Let's look at 10 crystals with the cubic perovskite structure. We use VASP 6.6.1 with PBE+D3(BJ) to calculate their lattice parameters a, and the table sums them up. We don't compute the mean atomic mass. It follows directly from the chemical formula.

```
crystal,a (Å),mean atomic mass (u)
CsSnI3,6.185,126
CsPbBr3,5.931,116
CsSnBr3,5.817,98
CsPbCl3,5.673,89
HfPbO3,4.130,87
SrNbO3,4.036,46
BaTiO3,4.029,47
KMgF3,4.006,24
SrTiO3,3.913,37
CaLiF3,3.716,21
```

- Mean atomic mass and lattice parameter a tend to move together here: a higher mean atomic mass usually comes with a larger lattice parameter a.
- Compare BaTiO3 with SrNbO3. With 47 u against 46 u, BaTiO3 has the higher mean atomic mass, yet its lattice parameter a of 4.029 Å comes out smaller than the 4.036 Å we find for SrNbO3.
- If we scan the lattice parameter a column, CsSnI3 comes out on top and CaLiF3 ends up at the bottom.
- If we split the table, the 4 crystals that contain caesium average 5.902 Å in lattice parameter a, while the rest average 3.972 Å.